## Films that contain mercury: electron affinity and band gap

The electron affinity and band gap of 11 films that contain mercury were computed with PBEsol in VASP. The table collects the results.

```
crystal,crystal structure,film,electron affinity (eV),band gap (eV)
Hg3SeS2(110),–,"12 Å, Se at the surface",5.0,0.32
HgTe(10-10),P3_121,6.5 Å,4.4,0.41
Zn2CdHgS4(11-20),P3m1,3.9 Å,3.7,2.42
Cd2Hg3Te3Se2(100),Imm2,4.5 Å,3.8,1.36
CdHg4S5(11-20),R3m,6.2 Å,4.6,1.01
HgS(110),zinc blende,6.2 Å,4.7,0.86
CdHgTeSe(11-20),–,"9 Å, Se at the surface",4.6,0.72
ZnHgTeSe(11-20),R3m,6.5 Å,4.3,0.99
Hg5Te2Se2S(11-20),R3m,6.6 Å,4.4,0.72
CaHgI2F2(11-20),R-3m,5.9 Å,4.0,2.17
Hg2P3Cl(001),C2/c,3.7 Å,3.4,1.90
```

At 5.0 eV, the electron affinity of Hg3SeS2(110) is the largest in the set. The electron affinity of Hg2P3Cl(001) is the smallest, at 3.4 eV. There is a tendency for the electron affinity to decrease as the band gap increases. HgS(110) and HgTe(10-10) go against this tendency. The band gap of HgS(110) is larger (0.86 eV against 0.41 eV), yet its electron affinity is larger (4.7 eV against 4.4 eV). CdHg4S5(11-20) and Hg5Te2Se2S(11-20) are also an exception. CdHg4S5(11-20) has the larger band gap (1.01 eV against 0.72 eV), yet its electron affinity is larger (4.6 eV against 4.4 eV).